In this section we look at 8 crystals that contain molybdenum, whose band gaps were calculated with optB88-vdW in VASP 6.6.1 and are given in the table below. Before these calculations were made, the crystal structures had been relaxed with a different method, PBE+D3(BJ). The mean atomic mass in the table is not a result of the calculations but follows directly from the formula.

\begin{tabular}{lrrr}
\hline
crystal & structure & mean atomic mass (u) & band gap (eV) \\
\hline
MoS2 & R3m & 53.4 & 0.767 \\
WMo3Se2S6 & P-6m2 & 68.5 & 0.753 \\
MoSeS & P3m1 & 69.0 & 0.509 \\
Mo2TeSe3 & P3m1 & 92.7 & 0.565 \\
ReMoSe4 & P-6m2 & 99.7 & 0.000 \\
W2Mo2Te5Se3 & Pm & 119.5 & 0.000 \\
W3MoTe4Se4 & Pmm2 & 122.8 & 0.677 \\
WMo3Te8 & Pm & 124.4 & 0.000 \\
\hline
\end{tabular}

- We can see a general tendency here: where the band gap is larger, the mean atomic mass is mostly lower.
- The tendency does not hold for W3MoTe4Se4 and MoSeS. With a larger band gap (0.677 eV against 0.509 eV), W3MoTe4Se4 still has a higher mean atomic mass (122.8 u against 69.0 u).
- Among the crystals, 3 contain sulfur. Their band gap averages 0.676 eV, and that of the others averages 0.248 eV.